## Computed effective hole mass, volume per atom and minimum direct gap of crystals of three elements

Calculations with PBE, run in VASP, gave the effective hole mass, volume per atom and minimum direct gap of 6 crystals of three elements, which are listed in the table.

```json
[
  {"crystal": "KTlI2", "structure": "P-3m1", "hole mass (mₑ)": 1.273, "volume per atom (Å³)": 46.082, "minimum direct gap (eV)": 3.0},
  {"crystal": "MgGeO2", "structure": "Pm", "hole mass (mₑ)": 2.426, "volume per atom (Å³)": 15.319, "minimum direct gap (eV)": 1.5},
  {"crystal": "NbAg3Se4", "structure": "P-43m", "hole mass (mₑ)": 0.667, "volume per atom (Å³)": 30.551, "minimum direct gap (eV)": 1.7},
  {"crystal": "ZrHf3S8", "structure": "Pmm2", "hole mass (mₑ)": 0.395, "volume per atom (Å³)": 20.539, "minimum direct gap (eV)": 0.8},
  {"crystal": "TaNbS5", "structure": "Cm", "hole mass (mₑ)": 1.004, "volume per atom (Å³)": 28.933, "minimum direct gap (eV)": 0.8},
  {"crystal": "Hf2Si3C5", "structure": "R3m", "hole mass (mₑ)": 0.433, "volume per atom (Å³)": 12.706, "minimum direct gap (eV)": 0.8}
]
```

On the whole, the volume per atom was larger where the minimum direct gap was larger, although the tendency was not strict. Against this tendency, MgGeO2 had a larger minimum direct gap than TaNbS5 (1.5 eV against 0.8 eV) but a volume per atom that was smaller (15.319 Å³ against 28.933 Å³).